This table covers 12 sheets that contain oxygen. Its columns show the mean nearest-neighbour distance and band gap. Each value is the result of a calculation with PBE+D3(BJ), done in GPAW 26.7.0.

| crystal | form | mean nearest-neighbour distance (Å) | band gap (eV) |
|---|---|---|---|
| Sb2IBrO2 | 2 layers | 2.583 | 1.1 |
| BiClO | single layer | 2.570 | 2.8 |
| NbSO | turned 180°, O over a hollow | 2.215 | 0.0 |
| CdSn5O6 | single layer | 2.180 | 1.6 |
| HfO2 | 2 layers | 2.111 | 4.7 |
| PtO2 | parallel, O over O | 2.043 | 1.6 |
| TaNbO4 | 2 layers | 2.024 | 0.0 |
| AlInO3 | turned 180°, O over a deeper O | 1.982 | 0.0 |
| MnCo2O6 | 2 layers | 1.883 | 0.0 |
| NiO2 | single layer | 1.880 | 1.3 |
| AlOF | 3 layers | 1.858 | 5.6 |
| SbPO4 | 2 layers | 1.634 | 4.1 |

The mean nearest-neighbour distance and the band gap show no clear link in this table. Compare NiO2 and AlOF. Their mean nearest-neighbour distance barely differs: 1.880 Å against 1.858 Å. Their band gap does: 1.3 eV against 5.6 eV.